Listed below are 6 crystals that contain boron together with their net spin moments per atom, as calculated with AM05 in Quantum ESPRESSO. Before these calculations, all structures were relaxed with PBE. The mean atomic mass is not a result of the calculations. It follows directly from the chemical formula.

```
crystal,structure,net moment per atom (μB),mean atomic mass (u)
Fe5SiB2,I4/mcm,1.1,41.1
FeCoB2,I-4m2,0.4,34.1
FeCoB2,Pmn2_1,0.3,34.1
Fe2CoNiB4,Pm,0.2,34.1
Fe3CoB4,Imm2,0.5,33.7
MnB2,P6/mmm,0.6,25.5
```

Of the crystals in the table, Fe5SiB2 has the largest net spin moment per atom, at 1.1 μB, and Fe2CoNiB4 the smallest, at 0.2 μB. No clear connection between the mean atomic mass and the net spin moment per atom emerges from these data.